**Computed maximum atomic spin moment and defect formation energy of point defects in crystals that contain titanium**

This table covers 6 point defects in crystals that contain titanium. Their maximum atomic spin moment and defect formation energy were obtained from calculations with r2SCAN+rVV10 in the unnamed plane-wave code.

\begin{tabular}{lrrrr}
\hline
crystal & crystal structure & defect & max. spin moment of an atom (μB) & defect formation energy (eV) \\
\hline
TiMnSe3 & Cm & Ti vacancy, cell of 29 atoms & 4.0 & 3.165 \\
SrTiO3 & cubic perovskite & O interstitial, cell of 41 atoms & 1.2 & 3.912 \\
TiCoSb & half-Heusler & Ti vacancy, cell of 23 atoms & 0.8 & 3.876 \\
TiO2 & Fd-3m & Ti vacancy, cell of 23 atoms & 0.8 & 9.016 \\
HfTi3O8 & Immm & Ti vacancy (site 1 of 2), cell of 35 atoms & 0.3 & 15.195 \\
ZrTi3O8 & P2/m & O vacancy (site 2 of 4), cell of 47 atoms & 0.3 & 5.341 \\
\hline
\end{tabular}

In most pairs of crystals, the one whose maximum atomic spin moment is larger has the lower defect formation energy. The O interstitial in SrTiO3 has a larger maximum atomic spin moment than the Ti vacancy in TiCoSb (1.2 μB against 0.8 μB), yet its defect formation energy is higher, at 3.912 eV against 3.876 eV. The defect formation energy ranges from 3.165 eV for the Ti vacancy in TiMnSe3 to 15.195 eV for the Ti vacancy in HfTi3O8. All defects are treated as neutral. Their energies are given for exchange of atoms with the pure elements.